**Properties of point defects in crystals that contain arsenic: distance to the site's neighbours, change in volume per atom and substitution energy**

This table collects calculated distance to the site's neighbours, change in volume per atom and substitution energy for 16 point defects in crystals that contain arsenic. All values come from SevenNet-l3i5 calculations carried out in SevenNet 0.13.0.

```
crystal      crystal structure                      defect  mean distance to neighbours (Å)  change in volume (%)  substitution energy (eV)
MoAs                  P6_3/mmc  Sb-doped, cell of 32 atoms                             2.75                 2.526                       2.0
Ga2SbAs                   Pmm2  Te-doped, cell of 24 atoms                             2.74                 2.295                       0.1
Al6Sb2As3P                  Cm  Te-doped, cell of 36 atoms                             2.74                 1.319                       0.3
Al4In3As2P5                 Cm  Sb-doped, cell of 28 atoms                             2.72                 1.551                       0.6
BaCu2AsP                  I4mm  Sn-doped, cell of 25 atoms                             2.69                 2.359                       0.6
Al3AsN2                   Imm2  Te-doped, cell of 30 atoms                             2.67                 2.215                       1.0
GaAlAs2                   P3m1  Cd-doped, cell of 36 atoms                             2.65                 1.369                       0.7
Ga4InAs5                   R3m  Hg-doped, cell of 40 atoms                             2.64                 0.951                       1.1
SrAgAs                P6_3/mmc  Mg-doped, cell of 24 atoms                             2.58                 0.955                      −0.1
Al2AsP                     R3m  Se-doped, cell of 28 atoms                             2.57                 1.359                      −0.1
In2BAs2P                 I-4m2  Zn-doped, cell of 30 atoms                             2.56                 2.280                      −1.9
Al2Ga4As3P3                 Pm  Si-doped, cell of 24 atoms                             2.43                 1.251                       1.7
CuAsS                     Pnma  Se-doped, cell of 24 atoms                             2.43                 1.409                       0.1
Al3GaAs3P                  R3m  Si-doped, cell of 32 atoms                             2.36                −0.425                       0.8
PbAs2O6                  P-31m  Sn-doped, cell of 27 atoms                             2.08                 1.117                      −0.2
BAs                zinc blende   P-doped, cell of 54 atoms                             2.01                −0.595                      −0.8
```

Crystals with a larger change in volume per atom tend to have a larger distance to the site's neighbours as well, although the relation is not strict. The tendency does not hold for Zn-doped In2BAs2P and Te-doped Al6Sb2As3P. With a change in volume per atom of 2.280 %, Zn-doped In2BAs2P exceeds Te-doped Al6Sb2As3P (1.319 %), while its distance to the site's neighbours of 2.56 Å is smaller than the 2.74 Å of Te-doped Al6Sb2As3P. At one end of the range stands Sb-doped MoAs, with a distance to the site's neighbours of 2.75 Å. At the other stands P-doped BAs, with 2.01 Å. The defects are neutral, and their energies are for atoms exchanged with the pure elements.